### Computed distance to the site's neighbours and change in volume per atom of rhodium-doped crystals

For 8 rhodium-doped crystals, distance to the site's neighbours and change in volume per atom were calculated with PBEsol in the unnamed code. The table sums up what came out.

| crystal | crystal structure | defect | mean distance to neighbours (Å) | change in volume (%) |
|---|---|---|---|---|
| Au | fcc | Rh-doped, cell of 27 atoms | 2.8561 | −0.8 |
| Ge | diamond | Rh-doped, cell of 32 atoms | 2.3623 | −0.6 |
| ZnS | wurtzite | Rh-doped, cell of 36 atoms | 2.3365 | 0.1 |
| LiNbO3 | R3c | Rh-doped, cell of 40 atoms | 1.9571 | −1.2 |
| LiLa2FeO6 | R-3 | Rh-doped, cell of 40 atoms | 1.9320 | 1.7 |
| CuInS2 | I-42d | Rh-doped, cell of 32 atoms | 2.2886 | −2.4 |
| WO3 | P4/ncc | Rh-doped, cell of 32 atoms | 1.8796 | −1.4 |
| InSb | zinc blende | Rh-doped, cell of 32 atoms | 2.5315 | −2.4 |

There is no obvious pattern connecting change in volume per atom with distance to the site's neighbours in the table. The largest distance to the site's neighbours in the table belongs to Rh-doped Au, at 2.8561 Å, and the smallest to Rh-doped WO3, at 1.8796 Å. The 3 crystals that contain oxygen have a mean distance to the site's neighbours of 1.9229 Å, against 2.4750 Å for the rest.